The table below lists the band gap and density of 10 crystals of two elements, all calculated with BLYP+D3(BJ) in SIESTA.

```
crystal    structure  band gap (eV)  density (g/cm³)
HgSe     zinc blende            0.0            7.998
CdTe          P6_222            0.2            6.578
ZnTe          P6_222            0.7            6.368
ZnSe     zinc blende            1.4            5.189
Mg3As2         P-3m1            1.2            3.666
AlSe          P6_3mc            1.1            3.574
MgCl2           R-3m            5.6            2.434
NaN3            R-3m            3.6            1.898
LiN3            R-3m            3.2            1.882
KN3             R-3m            4.2            1.695
```

There is a general tendency for the density to be lower where the band gap is larger. Compare ZnSe with AlSe. Although ZnSe has the larger band gap (1.4 eV versus 1.1 eV), its density of 5.189 g/cm³ is higher than that of AlSe, which is 3.574 g/cm³. A further exception involves MgCl2 and LiN3: MgCl2 has the larger band gap (5.6 eV against 3.2 eV), yet its density is higher than that of LiN3 (2.434 g/cm³ against 1.882 g/cm³). Along LiN3 3.2 eV, NaN3 3.6 eV, KN3 4.2 eV, in which one element descends its group of the periodic table, the band gap goes up with every step.